Band gap, volume per atom and density of crystals that contain tin

I calculated the band gap, volume per atom and density of 7 crystals that contain tin with B1WC in VASP 6.6.1, and the table below lists the results.

```
crystal,structure,band gap (eV),volume per atom (Å³),density (g/cm³)
Sn2TeS3,R-3m,0.8,25.3,5.05
Sn4TeSeS6,R3m,1.1,24.5,4.94
Sn2SeS3,R-3m,1.6,23.7,4.82
BaSnO3,cubic perovskite,2.5,13.8,7.32
CdSnO3,R3c,2.3,12.2,7.58
ZnCdSn2O6,R3,2.5,11.7,7.25
ZnSnO3,R3c,2.9,11.1,6.95
```

Sn2TeS3 has the largest volume per atom in the table (25.3 Å³), and ZnSnO3 has the smallest volume per atom (11.1 Å³). As a rough rule, a larger volume per atom comes with a smaller band gap in these crystals. One exception is BaSnO3: its volume per atom is larger than that of CdSnO3 (13.8 Å³ against 12.2 Å³), yet its band gap is larger (2.5 eV against 2.3 eV). Mean volume per atom: 24.5 Å³ over the 3 crystals that contain sulfur, 12.2 Å³ over all others.